## Crystals that contain vanadium: density, formation energy and mean nearest-neighbour distance

The table below lists the density, formation energy and mean nearest-neighbour distance of 13 crystals that contain vanadium, as calculated with PET-OMat-S in UPET 0.3.1. It should be kept in mind that the mean atomic mass is determined by the formula, not by the calculations. Whether all of these crystals can actually be made is not something calculations of this kind reveal, and several exist only on paper.

```
crystal     structure  density (g/cm³)  formation energy (eV/atom)  mean nearest-neighbour distance (Å)  mean atomic mass (u)
V2GePb           Pmmm              9.1                       0.394                               2.7075                    95
VPdSiGe            Pm              7.1                      −0.319                               2.4919                    65
V3Ga2N         P4_132              7.1                      −0.620                               2.1889                    51
HfTiV2C2N2     P4/mmm              7.8                      −0.966                               2.0777                    48
VMn2Si        Heusler              6.9                      −0.537                               2.4581                    47
MgVPBr         P4/mmm              4.0                      −0.318                               2.5984                    47
VMo2Si2N5         R3m              6.8                      −0.449                               1.9864                    37
TiVSi4         P2_1/m              4.3                      −0.429                               2.4775                    35
V3B2           P4/mbm              5.9                      −0.713                               2.0926                    35
VCrN2          P4/mmm              6.2                      −0.735                               2.0536                    33
VN              P-62m              5.8                      −1.008                               1.9379                    32
VC            WC type              5.7                      −0.230                               2.1042                    31
Ti3V3C2N4        C2/m              5.6                      −1.182                               2.0402                    31
```

The mean nearest-neighbour distance is largest for V2GePb, at 2.7075 Å, and smallest for VN, at 1.9379 Å. A higher formation energy is, for the most part, accompanied by a larger mean nearest-neighbour distance.

VMo2Si2N5 departs from this trend. Its formation energy is higher than that of HfTiV2C2N2 (−0.449 eV/atom against −0.966 eV/atom), yet its mean nearest-neighbour distance is smaller (1.9864 Å against 2.0777 Å). A similar exception is presented by VC and TiVSi4. Of the two, VC has the higher formation energy (−0.230 eV/atom and −0.429 eV/atom, respectively), while its mean nearest-neighbour distance of 2.1042 Å is nonetheless smaller than the value of 2.4775 Å obtained for TiVSi4.